Net spin moment per atom, density of states near the Fermi level and surface energy for a set of films with (101) faces

The net spin moment per atom, density of states near the Fermi level and surface energy in the following table were computed in GPAW with PBEsol, for 10 films with (101) faces.

```json
[
  {"crystal": "BaFe2As2(101)", "crystal structure": "I4/mmm", "film": "3.7 Å", "net moment per atom (μB)": 0.888, "DOS within 0.2 eV of the Fermi level (states/eV per atom)": 0.736, "surface energy (J/m²)": 1.10},
  {"crystal": "LaCo2P2(101)", "crystal structure": "I4/mmm", "film": "10.6 Å", "net moment per atom (μB)": 0.000, "DOS within 0.2 eV of the Fermi level (states/eV per atom)": 0.791, "surface energy (J/m²)": 1.53},
  {"crystal": "FeSn2(101)", "crystal structure": "I4/mcm", "film": "8.1 Å", "net moment per atom (μB)": 0.597, "DOS within 0.2 eV of the Fermi level (states/eV per atom)": 0.802, "surface energy (J/m²)": 0.95},
  {"crystal": "LaCo2As2(101)", "crystal structure": "I4/mmm", "film": "11.2 Å", "net moment per atom (μB)": 0.165, "DOS within 0.2 eV of the Fermi level (states/eV per atom)": 0.628, "surface energy (J/m²)": 1.21},
  {"crystal": "MnSn2(101)", "crystal structure": "I4/mcm", "film": "8.2 Å", "net moment per atom (μB)": 0.757, "DOS within 0.2 eV of the Fermi level (states/eV per atom)": 0.623, "surface energy (J/m²)": 0.98},
  {"crystal": "SrCo2As2(101)", "crystal structure": "I4/mmm", "film": "7.4 Å", "net moment per atom (μB)": 0.000, "DOS within 0.2 eV of the Fermi level (states/eV per atom)": 0.562, "surface energy (J/m²)": 1.04},
  {"crystal": "LaMn2Ge2(101)", "crystal structure": "I4/mmm", "film": "7.5 Å", "net moment per atom (μB)": 0.953, "DOS within 0.2 eV of the Fermi level (states/eV per atom)": 0.783, "surface energy (J/m²)": 1.61},
  {"crystal": "FePt(101)", "crystal structure": "P4/mmm", "film": "13.1 Å", "net moment per atom (μB)": 1.643, "DOS within 0.2 eV of the Fermi level (states/eV per atom)": 0.812, "surface energy (J/m²)": 2.11},
  {"crystal": "CsMn2P2(101)", "crystal structure": "I4/mmm", "film": "7.3 Å", "net moment per atom (μB)": 0.974, "DOS within 0.2 eV of the Fermi level (states/eV per atom)": 0.434, "surface energy (J/m²)": 0.98},
  {"crystal": "SrFe2As2(101)", "crystal structure": "I4/mmm", "film": "11.1 Å", "net moment per atom (μB)": 0.344, "DOS within 0.2 eV of the Fermi level (states/eV per atom)": 0.646, "surface energy (J/m²)": 1.22}
]
```

If you separate the 3 crystals that contain cobalt from the others, the mean net spin moment per atom comes to 0.055 μB for them and 0.879 μB for the rest. The density of states near the Fermi level does not follow the net spin moment per atom in any obvious pattern here.